**Films with (100) faces: mean nearest-neighbour distance and surface energy**

Listed here are 11 films with (100) faces together with their mean nearest-neighbour distance and surface energy. The values were computed with MACE-MPA-0 in MACE 0.3.16.

```
crystal	crystal structure	film	mean nearest-neighbour distance (Å)	surface energy (J/m²)
PdPb2(100)	I4/mcm	10.5 Å	2.8750	0.484
CuAu3Sn4(100)	C2/m	11.0 Å	2.7081	0.681
Hf6CN5(100)	C2/m	6.8 Å	2.2288	1.311
SnSiO4(100)	Pmn2_1	7.4 Å	1.8368	1.349
TiTa2Nb2N5(100)	C2/m	10.4 Å	2.0952	1.349
HfAl3(100)	I4/mmm	5.9 Å	2.8087	1.651
Ni2Cu5(100)	C2/m	8.2 Å	2.4887	1.684
Zr3Ga2(100)	P4/mbm	10.9 Å	2.7360	1.781
TaWSi4(100)	C2/m	4.0 Å	2.5489	2.013
TaNb(100)	Cmmm	9.8 Å	2.7763	2.364
FeCoB2(100)	Pmn2_1	4.5 Å	1.9546	2.743
```

The mean nearest-neighbour distance ranges from 1.8368 Å for SnSiO4(100) to 2.8750 Å for PdPb2(100). A plot of the mean nearest-neighbour distance against the surface energy for these crystals would show no clear trend.